## Computed volume per atom and Poisson's ratio of crystals that contain carbon

Values of volume per atom and Poisson's ratio were calculated for 9 crystals that contain carbon using PET-OMat-S in UPET and are tabulated here.

```
crystal,structure,volume per atom (Å³),Poisson's ratio
ZrTi2CrC4,C2/m,10.52,0.2357
Hf2VCN2,P3m1,11.00,0.2296
Hf3Nb2C2N3,Imm2,11.70,0.2629
Hf2Nb2PC2N,I4/mmm,13.19,0.2628
Si3GeC2,C222_1,13.51,0.1990
YPdC2,Amm2,13.78,0.3050
Si7Ge4C3,R3m,16.36,0.2702
In2TeC,R3m,25.62,0.3142
CsLuScAsC,P4_2mc,31.33,0.3102
```

As a rule, the volume per atom rises as the Poisson's ratio rises, although individual crystals deviate. Compare ZrTi2CrC4 and Si3GeC2: the Poisson's ratio is 0.2357 for ZrTi2CrC4 and 0.1990 for Si3GeC2, so ZrTi2CrC4 has the higher Poisson's ratio. Its volume per atom is nevertheless smaller, at 10.52 Å³ against 13.51 Å³. Across the table, In2TeC is at the top end of the Poisson's ratio range with 0.3142, and Si3GeC2 is at the bottom end with 0.1990.